So what we're looking at is minimum direct gap and volume per atom for 11 crystals of three elements, all calculated with PBE+D3(BJ) in VASP 6.6.1.

| crystal | minimum direct gap (eV) | volume per atom (Å³) |
|---|---|---|
| W4SeS7 (Pm) | 1.363 | 17.728 |
| W2Se3S (P2_1/m) | 1.144 | 19.304 |
| ZnSnTe2 (R3m) | 0.514 | 32.004 |
| MgSnS2 (I4mm) | 1.309 | 21.050 |
| Ga5InTe6 (Cm) | 0.696 | 30.725 |
| AlB3N4 (P-4m2) | 3.473 | 6.896 |
| Ga8SeS7 (P3m1) | 1.517 | 21.840 |
| Bi4Se5S (C2/m) | 0.148 | 27.713 |
| NbI2O (C2) | 0.747 | 26.595 |
| Zr3Se4S2 (C2/m) | 0.968 | 23.623 |
| MgZnO2 (Pmma) | 2.397 | 11.308 |

There's a tendency here in the other direction. Where the volume per atom is larger, the minimum direct gap is usually smaller. If you compare Ga8SeS7 with W2Se3S, it goes against the trend. Ga8SeS7 has the larger volume per atom (21.840 Å³ against 19.304 Å³), and still its minimum direct gap (1.517 eV) is larger than that of W2Se3S (1.144 eV). Among these crystals, AlB3N4 has the largest minimum direct gap, 3.473 eV, while Bi4Se5S has the smallest, 0.148 eV.